The table lists the basal-plane product of resistivity and mean free path and Young's modulus of 6 crystals of space group P6/mmm, calculated with PBE in GPAW.

```
crystal  basal-plane product of resistivity and mean free path (×10⁻¹⁶ Ω m²)  Young's modulus (GPa)
YGa2                                                                   13.60                    122
YB2                                                                    10.54                    353
TaB2                                                                    5.91                    497
NbB2                                                                    6.10                    503
HfB2                                                                   21.11                    550
VB2                                                                     7.80                    559
```

- Of all entries, HfB2 has the largest basal-plane product of resistivity and mean free path, 21.11 ×10⁻¹⁶ Ω m², and TaB2 the smallest, 5.91 ×10⁻¹⁶ Ω m².
- Sorting by Young's modulus gives no clear order in basal-plane product of resistivity and mean free path.
- Almost the same Young's modulus (550 GPa for HfB2, 559 GPa for VB2) goes with a clearly different basal-plane product of resistivity and mean free path (21.11 ×10⁻¹⁶ Ω m² against 7.80 ×10⁻¹⁶ Ω m²).
- Down one group, with everything else unchanged, the basal-plane product of resistivity and mean free path falls throughout: VB2 7.80 ×10⁻¹⁶ Ω m², NbB2 6.10 ×10⁻¹⁶ Ω m², TaB2 5.91 ×10⁻¹⁶ Ω m².